Crystals of space group Cm that contain sulfur: band gaps

Calculated here with LDA in SIESTA: band gaps of 8 crystals of space group Cm that contain sulfur, one row per crystal. For the structures, a prior rev-vdW-DF2 relaxation was used. For reference, the mean atomic mass is read off the formula rather than calculated.

| crystal | band gap (eV) | mean atomic mass (u) |
|---|---|---|
| MnNi2SnS6 | 0.000 | 48 |
| Ga3InS4 | 1.010 | 57 |
| Ga3In5S8 | 0.698 | 65 |
| Sc4Te3S3 | 0.232 | 66 |
| GaIn7S8 | 0.523 | 71 |
| Ge8Se7S | 0.703 | 73 |
| As4Te3S3 | 0.323 | 78 |
| Sb4Te3S3 | 0.517 | 97 |

Ga3InS4 has the largest band gap of the set, 1.010 eV, while the smallest band gap is that of MnNi2SnS6, 0.000 eV. Across these crystals, band gap and mean atomic mass do not follow each other in any evident way. Mean band gap: 0.744 eV for the 3 crystals that contain indium, 0.355 eV for all others. Band gaps calculated with LDA are usually smaller than measured ones.